Formation energies of crystals that contain tellurium, calculated values

I computed the formation energies for 14 crystals that contain tellurium with PBE, using CP2K, and collect the results in the following table. I did not calculate the mean atomic mass. It is fixed by the chemical formula alone.

```
crystal,mean atomic mass (u),formation energy (eV/atom)
WTeO6 (R-3),50.9,-1.2761
Sc4Te2Se (R-3m),73.4,-1.0621
Sc4Te3 (R-3m),80.4,-0.9128
CrTe (NiAs type),89.8,-0.1018
Hf3SnTeSe2S5 (Cm),91.7,-1.1402
Mg3Zn4CdTe8 (Pm),91.7,-0.5935
Ba6TeCN2 (P-6m2),99.2,-0.2234
ZnGa2Te4 (I-4),102.2,-0.4015
Cd5HgTe3S3 (P3m1),103.5,-0.4384
Sn4Te2SeS (P2/m),105.1,-0.3429
Ru3Te5Se (Cm),113.4,-0.1299
NbTe4 (P4/mcc),120.7,-0.2923
CrAuTe2 (P-3m1),126.0,-0.0804
Hg6TeSe5 (P3m1),143.8,-0.1998
```

In most cases, the crystal with the higher mean atomic mass also has the higher formation energy. The tendency does not hold for Cd5HgTe3S3 and CrTe: although the mean atomic mass of Cd5HgTe3S3 (103.5 u) is higher than that of CrTe (89.8 u), the formation energy of Cd5HgTe3S3 (-0.4384 eV/atom) is lower than that of CrTe (-0.1018 eV/atom). Among these crystals, the formation energy of CrAuTe2 is highest, at -0.0804 eV/atom, while that of WTeO6 is lowest, at -1.2761 eV/atom.